# Notes on crystals of two elements: elastic constant C11, Young's modulus and density of states at the Fermi level

The table lists 6 crystals of two elements with their elastic constant C11, Young's modulus and density of states at the Fermi level. All values were calculated with PBE+D3(BJ) in the unnamed plane-wave code.

| crystal | structure | C11 (GPa) | Young's modulus (GPa) | DOS at the Fermi level (states/eV per atom) |
|---|---|---|---|---|
| InS | P6_3/mmc | 73 | 40.9 | 0.5 |
| In2Te3 | R-3m | 77 | 45.0 | 0.2 |
| NbTe2 | CdI2 type | 124 | 83.9 | 0.7 |
| TaSe2 | P6_3/mmc | 161 | 67.6 | 0.9 |
| PtTe2 | CdI2 type | 164 | 104.3 | 0.5 |
| PtSe2 | CdI2 type | 191 | 109.1 | 0.3 |

For these crystals, the Young's modulus and the density of states at the Fermi level appear to be unrelated. At the top of the range lies TaSe2, with a density of states at the Fermi level of 0.9 states/eV per atom. At the bottom lies In2Te3, with 0.2 states/eV per atom.